# Computed outward shift of the neighbours, defect formation energy and maximum gap near the Fermi level for point defects in crystals that contain oxygen

We calculated the outward shift of the neighbours, defect formation energy and maximum gap near the Fermi level of 8 point defects in crystals that contain oxygen with r2SCAN, running the calculations in the unnamed plane-wave code. The table gathers the results.

| crystal | crystal structure | defect | mean outward shift of neighbours (Å) | defect formation energy (eV) | max. gap near the Fermi level (eV) |
|---|---|---|---|---|---|
| HfSiO4 | I4_1/amd | Si-on-Hf antisite, cell of 36 atoms | 0.00 | 7.349 | 4.09 |
| SnSiO4 | Pc | O vacancy (site 2 of 4), cell of 23 atoms | -0.22 | 5.239 | 2.75 |
| Zn2CdO3 | Cmc2_1 | Cd vacancy, cell of 23 atoms | 0.12 | 5.000 | 0.76 |
| MgZn7O8 | Pm | O vacancy (site 3 of 8), cell of 31 atoms | -0.17 | 4.231 | 1.78 |
| ZnRh2O4 | spinel | Rh vacancy, cell of 55 atoms | 0.17 | 1.984 | 0.74 |
| CrFeO3 | R-3 | Fe-on-Cr antisite, cell of 40 atoms | 0.03 | 1.862 | 0.88 |
| AgAuO | Cmme | Au-on-Ag antisite, cell of 24 atoms | -0.10 | 0.427 | 0.79 |
| SiGe3O8 | C2 | Si-on-Ge antisite (site 1 of 2), cell of 24 atoms | -0.12 | -3.709 | 4.86 |

A crystal with a larger outward shift of the neighbours will, more often than not, have a smaller maximum gap near the Fermi level. The trend breaks for the Si-on-Hf antisite in HfSiO4 and the O vacancy in MgZn7O8: the Si-on-Hf antisite in HfSiO4 has a larger outward shift of the neighbours (0.00 Å, against -0.17 Å for the O vacancy in MgZn7O8), but the maximum gap near the Fermi level of the Si-on-Hf antisite in HfSiO4 is larger, at 4.09 eV against 1.78 eV. The Si-on-Ge antisite in SiGe3O8 and the O vacancy in SnSiO4 break the trend as well: the Si-on-Ge antisite in SiGe3O8 has the larger outward shift of the neighbours (-0.12 Å against -0.22 Å), yet its maximum gap near the Fermi level of 4.86 eV is larger than the 2.75 eV of the O vacancy in SnSiO4. The 3 crystals that contain silicon have a mean maximum gap near the Fermi level of 3.90 eV. For the others the mean is 0.99 eV. Scanning the maximum gap near the Fermi level column, you will find the largest value for the Si-on-Ge antisite in SiGe3O8, at 4.86 eV, and the smallest for the Rh vacancy in ZnRh2O4, at 0.74 eV. The defects here are neutral, and their energies are for atoms exchanged with the pure elements.